### Mean nearest-neighbour distance and band gap of sheets that contain bromine

Here are 13 sheets that contain bromine, and for each one we've got the mean nearest-neighbour distance and band gap, computed with PBE using VASP.

| crystal | mean nearest-neighbour distance (Å) | band gap (eV) |
|---|---|---|
| Mg2Br3Cl | 2.626 | 4.8 |
| Sb2As2I6Br3Cl3 | 2.570 | 2.7 |
| BiSbBr6 | 2.854 | 2.6 |
| GdYBr6 | 2.819 | 2.3 |
| MgHgBr4 | 2.742 | 2.1 |
| ZrBrN | 2.361 | 1.8 |
| GeBrN | 2.183 | 1.5 |
| WPBr | 2.521 | 0.3 |
| LaZrBr2 | 2.934 | 0.0 |
| AlCuPBr | 2.355 | 0.0 |
| CdFeBr4 | 2.677 | 0.0 |
| Cu2WBr6 | 2.399 | 0.0 |
| CdCuBr4 | 2.601 | 0.0 |

Between band gap and mean nearest-neighbour distance there's no clear relation in this table. Take the 3 crystals that contain copper: mean band gap 0.0 eV. The others: mean band gap 1.8 eV.